**Calculated values of band gap, volume per atom and effective electron mass for crystals that contain aluminium**

For 12 crystals that contain aluminium, the band gap, volume per atom and effective electron mass were calculated with PBE, using CP2K 2026.2, and are given in the following table.

```
crystal      structure  band gap (eV)  volume per atom (Å³)  electron mass (mₑ)
AlGa4As5         I-4m2            0.4                  24.0                0.02
Al4GaIn2As7       Imm2            0.5                  25.4                0.05
Al3In2Sb2P3         Cm            0.8                  26.7                0.09
ZnAl2SnN4           Pm            0.8                  12.3                0.17
Sc2AlIn2N5         R3m            1.0                  11.6                0.38
Al2Ga3As3P2       Imm2            1.2                  22.6                0.08
Al2GeSnO6           R3            1.2                  10.7                0.72
ScAl2InN4        P-42m            2.3                  12.8                0.26
Y2ScAlO6        P4/mmm            2.4                  11.6                0.50
ScAlO3          I4/mcm            2.8                   9.6                1.24
LiAlO2        P4_12_12            4.6                  10.7                0.47
LuYAl2O6           R32            5.3                  10.3                0.58
```

Crystals with a larger volume per atom tend to have a smaller band gap. An exception is ScAl2InN4 compared with Sc2AlIn2N5. Although ScAl2InN4 has the larger volume per atom, 12.8 Å³ against 11.6 Å³, its band gap of 2.3 eV is larger than the 1.0 eV of Sc2AlIn2N5. Likewise, Al3In2Sb2P3 has a larger volume per atom than AlGa4As5, at 26.7 Å³ compared with 24.0 Å³, but the band gap of Al3In2Sb2P3 (0.8 eV) is larger than that of AlGa4As5 (0.4 eV). A mean band gap of 3.3 eV is found for the 5 crystals that contain oxygen, and one of 1.0 eV for the rest. The band gaps obtained with PBE are, as a rule, underestimated relative to measurement. It should be kept in mind that these calculations say nothing about whether all of the crystals can be made. Several of them exist only on paper.